**Calculated band gap and net spin moment per atom of crystals that contain fluorine**

For 9 crystals that contain fluorine, the band gap and net spin moment per atom were calculated with PBE+U. The program used was VASP. The table below shows the results. All structures had first been relaxed with PBE. The properties were then calculated with another method. Only the mean atomic mass does not come from the calculations. It is computed from the formula.

```
crystal                   mean atomic mass (u)  band gap (eV)  net moment per atom (μB)
Mn3ZnF8 (P2/m)                              32           2.60                       1.2
MnZnCo2F8 (Pm)                              33           0.00                       0.9
LiCoF4 (I4_1/amd)                           24           1.96                       0.7
LiCrF4 (I4_1/amd)                           22           2.07                       0.5
FeF2 (rutile)                               31           3.16                       0.0
FeF3 (R-3c)                                 28           4.11                       0.0
NiF2 (rutile)                               32           4.75                       0.0
MnF2 (rutile)                               31           3.58                       0.0
KNiF3 (cubic perovskite)                    31           5.15                       0.0
```

The largest band gap in the table belongs to KNiF3 (5.15 eV), and the smallest to MnZnCo2F8 (0.00 eV). The net spin moment per atom and the band gap tend to move in opposite directions: a larger net spin moment per atom usually goes with a smaller band gap. The tendency does not hold for Mn3ZnF8 and LiCoF4. For Mn3ZnF8, the net spin moment per atom is 1.2 μB and the band gap is 2.60 eV. For LiCoF4, they are 0.7 μB and 1.96 eV. So Mn3ZnF8 has the larger net spin moment per atom but the larger band gap. For the 3 crystals that contain manganese, the mean band gap is 2.06 eV, compared with 3.53 eV for the others.